### Calculated Fermi velocity and density of states near the Fermi level of crystals of two elements

Below are 19 crystals of two elements. Their Fermi velocity and density of states near the Fermi level come from r2SCAN+D3(BJ) calculations run in GPAW. Before these calculations, the structures had been relaxed with r2SCAN. The mean atomic mass is not a calculated result. It follows directly from the formula.

| crystal | mean Fermi velocity (×10⁵ m/s) | DOS within 0.2 eV of the Fermi level (states/eV per atom) | mean atomic mass (u) |
|---|---|---|---|
| LaTe (CsCl type) | 3.9 | 1.0 | 133.25 |
| LaTe (rock salt) | 6.7 | 0.7 | 133.25 |
| Li2Sn (antifluorite) | 6.8 | 0.6 | 44.20 |
| LuZn (CsCl type) | 5.4 | 0.6 | 120.17 |
| InSb (C2/m) | 11.9 | 0.5 | 118.29 |
| GeSn (NiAs type) | 10.5 | 0.5 | 95.67 |
| GeC (rock salt) | 7.2 | 0.4 | 42.32 |
| Ag2Pb (antifluorite) | 10.6 | 0.4 | 140.98 |
| AlSb (Cmcm) | 7.6 | 0.4 | 74.37 |
| AlSb (I-4m2) | 12.1 | 0.4 | 74.37 |
| Al2Cu (I4/mmm) | 11.7 | 0.3 | 39.17 |
| AuSn (NiAs type) | 12.1 | 0.3 | 157.84 |
| Cd2Pb (antifluorite) | 10.1 | 0.3 | 144.01 |
| BaSi2 (CdI2 type) | 5.8 | 0.3 | 64.50 |
| ZnSe (rock salt) | 4.2 | 0.3 | 72.18 |
| CdO (CsCl type) | 1.5 | 0.3 | 64.20 |
| SiC (WC type) | 11.5 | 0.3 | 20.05 |
| AlAg (Cmmm) | 10.9 | 0.2 | 67.43 |
| AlAs (NiAs type) | 7.2 | 0.2 | 50.95 |

In this table the density of states near the Fermi level and the Fermi velocity show no clear relation.